# Calculated band gaps of crystals with the wurtzite structure

Listed below are 9 crystals with the wurtzite structure together with their band gaps. These values were obtained from calculations with revTPSS performed in VASP 6.6.1. Structural relaxation had been carried out separately, with r2SCAN, prior to these calculations. Values of the mean atomic mass were taken from the chemical formula and did not come from the calculations.

| crystal | mean atomic mass (u) | band gap (eV) |
|---|---|---|
| ZnS | 48.7 | 2.4 |
| AlN | 20.5 | 4.2 |
| MgSe | 51.6 | 3.0 |
| HgTe | 164.1 | 0.0 |
| InSb | 118.3 | 0.0 |
| CdTe | 120.0 | 0.9 |
| CdSe | 95.7 | 0.8 |
| NbN | 53.5 | 0.0 |
| AlP | 29.0 | 2.0 |

On the whole, the mean atomic mass decreased as the band gap increased, so that crystals with a larger band gap mostly had a lower mean atomic mass. This did not hold for CdTe and NbN. The band gap of CdTe, 0.9 eV, exceeded that of NbN, 0.0 eV, but the mean atomic mass of CdTe was higher, at 120.0 u against 53.5 u.